The table lists formation energies for 7 crystals that contain bismuth, calculated with PBEsol in ABINIT. Mean atomic masses are derived from the formulas, not from the calculations.

| crystal | mean atomic mass (u) | formation energy (eV/atom) |
|---|---|---|
| BiAs (wurtzite) | 142.0 | 0.14 |
| GeBi2Te3Se (Imm2) | 136.1 | −0.10 |
| Sr4BiSb (Cmcm) | 113.5 | −0.84 |
| Ba2Mg4Bi3As (Cm) | 107.4 | −0.70 |
| Sc2AlBiO6 (R3) | 42.2 | −2.79 |
| NaV2BiO7 (C2) | 40.5 | −2.16 |
| LiCr4BiO8 (I-4m2) | 39.4 | −1.86 |

The formation energy ranges from −2.79 eV/atom for Sc2AlBiO6 to 0.14 eV/atom for BiAs. Where the formation energy is higher, the mean atomic mass is usually higher too. LiCr4BiO8 and Sc2AlBiO6 do not follow this tendency. LiCr4BiO8 has the higher formation energy (−1.86 eV/atom against −2.79 eV/atom), but its mean atomic mass is lower (39.4 u against 42.2 u).